Values of Young's modulus and formation energy for 16 crystals of three elements. They were calculated in UPET with PET-OMAD-S. Mean atomic mass comes from the formula alone, not from the calculations.

\begin{tabular}{lrrrr}
\hline
crystal & structure & Young's modulus (GPa) & mean atomic mass (u) & formation energy (eV/atom) \\
\hline
AlTl5Bi6 & I4/mmm & 29.3 & 191.90 & 0.0316 \\
In4Cu3Au & P2/m & 37.7 & 105.86 & -0.0291 \\
Mg6Sb3As & Cm & 42.6 & 58.60 & -0.4271 \\
AlCuTe2 & I-42d & 56.7 & 86.43 & -0.2776 \\
Zn3CuAg & P3m1 & 83.1 & 73.51 & 0.0072 \\
Si3Ge5Sn2 & Cm & 85.7 & 68.48 & 0.0558 \\
Sc3GaSi & Pm-3m & 96.6 & 46.54 & -0.1939 \\
LiBe2Ge2 & P4/nmm & 98.8 & 34.04 & -0.0282 \\
Zn3GaN4 & P-43m & 104.9 & 40.24 & 0.2470 \\
Ti2CdSi & I4/mmm & 135.8 & 59.06 & -0.3162 \\
HfTiGe2 & Pmn2\_1 & 175.7 & 92.90 & -0.7006 \\
Sc5AlN6 & R32 & 198.1 & 27.98 & -1.8266 \\
TaNb3C4 & P-6m2 & 208.3 & 63.46 & -0.4319 \\
TaNbSi4 & F222 & 292.8 & 64.37 & -0.6152 \\
TaNbC2 & C2 & 370.3 & 74.47 & -0.6633 \\
Ta4C3N & Pm-3m & 391.9 & 96.73 & -0.8003 \\
\hline
\end{tabular}

There is a tendency here. Crystals with a higher Young's modulus usually have a lower formation energy. An example that breaks the trend is Zn3GaN4, whose Young's modulus of 104.9 GPa is higher than the 42.6 GPa of Mg6Sb3As, but whose formation energy of 0.2470 eV/atom is higher than the -0.4271 eV/atom of Mg6Sb3As. The Young's modulus of Ta4C3N is 391.9 GPa, the highest here. The Young's modulus of AlTl5Bi6 is 29.3 GPa, the lowest here.